Calculated density and density of states near the Fermi level of crystals that contain antimony

Below are the density and density of states near the Fermi level of 14 crystals that contain antimony. All values come from calculations with r2SCAN in VASP.

```
crystal     structure  density (g/cm³)  DOS within 0.2 eV of the Fermi level (states/eV per atom)
Li3Sb          P4/mmm             3.18                                                       0.46
Mg3Sb      Cu3Au type             3.62                                                       0.38
AlSbAsP           R3m             3.96                                                       0.35
Be3InSb2P       P-6m2             4.98                                                       0.23
Ga4SbPN2        I-42m             5.56                                                       0.13
In4Sb2PN          R3m             5.65                                                       0.13
YSb         NiAs type             5.67                                                       0.14
LaSb        rock salt             6.13                                                       0.07
FeRuSb2O6          Cm             6.17                                                       0.25
GaSb           P6/mmm             6.61                                                       0.44
WMoSbP3            Cm             8.33                                                       0.16
Li2PtSb         F-43m             8.74                                                       0.29
CoSb        NiAs type             9.09                                                       0.60
InAgAu2Sb        P3m1            10.88                                                       0.37
```

Across this set, the density of states near the Fermi level does not follow the density in any clear way. At 10.88 g/cm³, the density of InAgAu2Sb is the highest in the set. That of Li3Sb, 3.18 g/cm³, is the lowest.